### Computed mean nearest-neighbour distance, band gap and formation energy of selected crystals of four elements

The table below lists the mean nearest-neighbour distance, band gap and formation energy of 15 crystals of four elements, all calculated with PW91 in VASP.

| crystal | mean nearest-neighbour distance (Å) | band gap (eV) | formation energy (eV/atom) |
|---|---|---|---|
| MgZnSnO4 (Imma) | 2.0300 | 0.88 | -1.9148 |
| ZrTiPb2O6 (R3m) | 2.0686 | 2.63 | -2.4825 |
| HfTiVN3 (P3m1) | 2.1425 | 0.00 | -1.4962 |
| TiNbW3N5 (P3m1) | 2.1791 | 0.00 | -0.6536 |
| YRe2SiC (Cmcm) | 2.2143 | 0.00 | -0.4890 |
| BaCaHf2O6 (P4/mmm) | 2.2305 | 3.61 | -3.4153 |
| BaHf2PbO6 (P4/mmm) | 2.2525 | 3.38 | -3.0612 |
| CoNiPtSi6 (Imm2) | 2.3515 | 0.00 | -0.4087 |
| HfTiWC (P-6m2) | 2.3850 | 0.00 | -0.2225 |
| TaCo6SiGe (P-6) | 2.4080 | 0.00 | -0.1265 |
| AlGa3SbP3 (Pmm2) | 2.4234 | 0.47 | -0.3765 |
| GaInAsP (R3m) | 2.5052 | 0.00 | -0.2575 |
| W2MoSi4Ge2 (C2) | 2.5893 | 0.00 | -0.1347 |
| CaAl2GaAs (P3m1) | 2.6402 | 0.00 | -0.4358 |
| Cd3TeSeS (P3m1) | 2.6565 | 0.00 | -0.5478 |

Of the crystals in the table, TaCo6SiGe has the highest formation energy (-0.1265 eV/atom) and BaCaHf2O6 has the lowest formation energy (-3.4153 eV/atom). There is a general tendency for the formation energy to be lower where the band gap is larger.

One exception concerns AlGa3SbP3 and HfTiVN3. The band gap is larger for AlGa3SbP3 (0.47 eV) than for HfTiVN3 (0.00 eV), while the formation energy of AlGa3SbP3, at -0.3765 eV/atom, is higher than that of HfTiVN3, at -1.4962 eV/atom. The mean formation energy is -2.7184 eV/atom for the 4 crystals that contain oxygen and -0.4681 eV/atom for all the others.